# Crystals of space group P-6m2: density of states near the Fermi level, volume per atom and density

Using Quantum ESPRESSO and PBE, the density of states near the Fermi level, volume per atom and density were calculated for 18 crystals of space group P-6m2, as listed in the table below. The column for the mean atomic mass is taken from the formula rather than from the calculations.

| crystal | DOS within 0.2 eV of the Fermi level (states/eV per atom) | volume per atom (Å³) | mean atomic mass (u) | density (g/cm³) |
|---|---|---|---|---|
| AlCu3 | 0.2 | 12.7 | 54.4 | 7.105 |
| ZrTiSi2 | 0.2 | 18.0 | 48.8 | 4.512 |
| Nb2W3C2N3 | 0.3 | 10.7 | 80.3 | 12.438 |
| Na2NCl | 0.3 | 19.7 | 23.9 | 2.010 |
| Cu3Pt | 0.4 | 13.1 | 96.4 | 12.225 |
| Nb2MoN3 | 0.4 | 10.7 | 54.0 | 8.396 |
| TiWPC | 0.4 | 12.5 | 68.7 | 9.092 |
| TiNbN2 | 0.5 | 10.2 | 42.2 | 6.884 |
| MgTaHg6 | 0.5 | 21.5 | 176.1 | 13.616 |
| MgZrHg6 | 0.5 | 22.4 | 164.9 | 12.236 |
| Zr4AlCdC2 | 0.6 | 17.9 | 66.0 | 6.112 |
| Ni2SeS | 0.7 | 14.5 | 57.1 | 6.554 |
| TiNbC2 | 0.7 | 11.3 | 41.2 | 6.080 |
| PtRu3 | 0.8 | 14.2 | 124.6 | 14.539 |
| TiNbCo6 | 1.1 | 11.7 | 61.8 | 8.762 |
| Ni2CuRu | 1.1 | 12.0 | 70.5 | 9.735 |
| Ti7Nb2 | 1.3 | 17.5 | 57.9 | 5.504 |
| PdPt5 | 1.9 | 15.6 | 180.3 | 19.172 |

A higher density tends to come with a higher mean atomic mass in this table. It does not hold for Nb2MoN3 and Zr4AlCdC2. Here the crystal with the higher density, Nb2MoN3 (8.396 g/cm³ against 6.112 g/cm³), is also the one whose mean atomic mass is lower (54.0 u against 66.0 u). Although the atoms in Zr4AlCdC2 weigh more on average than those in Nb2MoN3, Zr4AlCdC2 has the lower density. Each atom in Zr4AlCdC2 occupies 17.9 Å³, compared with 10.7 Å³ in Nb2MoN3, and because density is mean atomic mass divided by volume per atom, the larger volume decides the matter. The same break in the trend shows up for TiNbN2 and Ti7Nb2. Although TiNbN2 has the higher density of the two (6.884 g/cm³ versus 5.504 g/cm³), its mean atomic mass (42.2 u) is lower than that of Ti7Nb2 (57.9 u). Ti7Nb2 is the less dense of the two even though its atoms are heavier. The reason is that they take up more room: 17.5 Å³ per atom against 10.2 Å³ for TiNbN2. Since density is mean atomic mass over volume per atom, the extra volume more than offsets the extra mass. Cu3Pt and MgZrHg6 have nearly the same density (12.225 g/cm³ and 12.236 g/cm³) but clearly different mean atomic masses (96.4 u and 164.9 u). The density ranges from 2.010 g/cm³ for Na2NCl up to 19.172 g/cm³ for PdPt5.

Calculations of this type leave open whether every one of these crystals can be made, and some have only ever existed on paper.